## The maximum shift of a host atom and density of states near the Fermi level of point defects in crystals that contain cobalt

Below are calculated values of the maximum shift of a host atom and density of states near the Fermi level for 10 point defects in crystals that contain cobalt. The method is PBE, and the program is the unnamed code.

| crystal | crystal structure | defect | max. shift of a host atom (Å) | DOS within 0.4 eV of the Fermi level (states/eV per atom) |
|---|---|---|---|---|
| Al4CoCu2Ir | Cmm2 | Al-on-Co antisite, cell of 32 atoms | 0.23 | 0.291 |
| CoPdO2 | R-3m | O vacancy, cell of 27 atoms | 0.20 | 0.433 |
| Ta4Co2N | Fd-3m | Co vacancy, cell of 27 atoms | 0.20 | 0.925 |
| CoO | R-3m | O vacancy, cell of 27 atoms | 0.19 | 1.018 |
| CoNiSi4 | R-3m | Si-on-Co antisite, cell of 36 atoms | 0.19 | 0.281 |
| TiVCo2Si2 | Pmn2_1 | Si-on-Co antisite (site 2 of 2), cell of 24 atoms | 0.16 | 0.739 |
| TiCoNiSi6 | P3m1 | H interstitial, cell of 37 atoms | 0.09 | 0.300 |
| Ti4Co7Ge6 | Im-3m | Co-on-Ti antisite, cell of 34 atoms | 0.09 | 0.727 |
| LuMnCoSi2 | I-4m2 | Co vacancy, cell of 24 atoms | 0.08 | 0.729 |
| CoSi2 | fluorite | Si vacancy, cell of 23 atoms | 0.01 | 0.453 |

In this table, the density of states near the Fermi level and the maximum shift of a host atom show no clear relation. The maximum shift of a host atom of the Al-on-Co antisite in Al4CoCu2Ir is 0.23 Å, the largest in the table. The maximum shift of a host atom of the Si vacancy in CoSi2 is 0.01 Å, the smallest.